Mean nearest-neighbour distance and density in crystals that contain sulfur

This table covers 21 crystals that contain sulfur. Its columns give the mean nearest-neighbour distance and density. The numbers come from SCAN calculations run in VASP.

```
crystal             mean nearest-neighbour distance (Å)  density (g/cm³)
Sr2SeSO6 (Pm)                                     1.817             4.34
NbMoS3 (P2_1/m)                                   2.428             5.46
In4TeSeS4 (P1)                                    2.594             5.41
YS (rock salt)                                    2.760             4.78
GeS (rock salt)                                   2.697             4.43
Ca2Mg4Se3S3 (P2/c)                                2.665             3.42
Zr2CdHgS6 (R32)                                   2.495             5.07
BaSnS3 (Imma)                                     2.672             4.61
LiY3Te2S3 (P-62m)                                 2.547             3.00
CdHgSeS (R3m)                                     2.572             6.48
Pb5Se4S (R3m)                                     2.819             6.30
La3AgSiS7 (P6_3)                                  2.426             4.68
BaTiS3 (P4mm)                                     2.544             4.13
Hg7Te5SeS (Cm)                                    2.706             7.96
CaS (rock salt)                                   2.846             2.60
PdS (P4_2/mmc)                                    2.320             6.18
HfS2 (fluorite)                                   2.676             6.83
Cd5HgS6 (Pm)                                      2.536             5.23
Ti8SeC2S (C222)                                   2.159             4.53
MgS (rock salt)                                   2.592             2.69
Sr2CaS3 (P-3m1)                                   2.944             3.32
```

Let us start with the density. Hg7Te5SeS has the highest density in the table, at 7.96 g/cm³. CaS has the lowest, at 2.60 g/cm³. The mean nearest-neighbour distance and the density do not follow each other in any clear way. Knowing one does not tell you the other in this table. Let us compare averages. The 3 crystals that contain calcium have a mean density of 3.11 g/cm³. The rest have a mean density of 5.12 g/cm³.